### Mean nearest-neighbour distance, work function, density of states near the Fermi level and surface energy of films that contain aluminium

This page collects the calculated mean nearest-neighbour distance, work function, density of states near the Fermi level and surface energy of 19 films that contain aluminium, obtained with PBEsol in the unnamed code.

| crystal | crystal structure | film | mean nearest-neighbour distance (Å) | work function (eV) | DOS within 0.2 eV of the Fermi level (states/eV per atom) | surface energy (J/m²) |
|---|---|---|---|---|---|---|
| Al3Ni2Au3(110) | P4mm | 11.5 Å | 2.54 | 4.732 | 0.44 | 1.09 |
| AlCuAg(100) | Imm2 | 7.6 Å | 2.55 | 4.242 | 0.26 | 1.50 |
| Zr3AlIn2(110) | P4/mmm | 6.5 Å | 2.99 | 3.867 | 1.10 | 1.52 |
| Al2NiCu(110) | P4/mmm | 4.1 Å | 2.46 | 4.733 | 0.35 | 1.53 |
| Al5FeCu4(010) | C2/m | 4.0 Å | 2.45 | 4.595 | 0.57 | 1.58 |
| Al4Ni3(001) | C2/m | 13.6 Å | 2.38 | 4.461 | 0.51 | 1.63 |
| Sc2AlSi2(100) | P4/mbm | 16.4 Å | 2.54 | 3.575 | 0.47 | 1.65 |
| AlNiCu(110) | I4mm | 12.3 Å | 2.43 | 4.851 | 0.45 | 1.65 |
| AlNi(110) | CsCl type | 16.2 Å | 2.45 | 4.838 | 0.48 | 1.81 |
| Al2Pt(311) | antifluorite | 3.6 Å | 2.41 | 4.301 | 0.68 | 1.84 |
| AlCoAg(100) | I4mm | 8.7 Å | 2.46 | 4.193 | 0.91 | 1.94 |
| AlPd(110) | P2_13 | 13.7 Å | 2.53 | 4.580 | 0.37 | 1.95 |
| TiTaAl4(010) | Amm2 | 9.7 Å | 2.72 | 4.367 | 0.53 | 1.96 |
| MnAl(101) | P4/mmm | 6.4 Å | 2.56 | 4.682 | 0.77 | 2.03 |
| Al3NiRu(100) | I4mm | 10.7 Å | 2.47 | 4.159 | 0.47 | 2.51 |
| Al3CoRhRu(010) | Amm2 | 8.3 Å | 2.50 | 4.850 | 0.72 | 2.52 |
| TiAlRu2(110) | Heusler | 12.8 Å | 2.56 | 4.710 | 0.72 | 2.55 |
| TiNbAl2Ru4(10-10) | R-3m | 3.7 Å | 2.45 | 4.319 | 0.97 | 2.97 |
| V3Al2WC2(11-20) | P3m1 | 7.3 Å | 2.13 | 3.974 | 0.68 | 3.11 |

At 4.851 eV, the work function of AlNiCu(110) is the largest in the table. At 3.575 eV, that of Sc2AlSi2(100) is the smallest. No clear trend connects density of states near the Fermi level with work function in this table.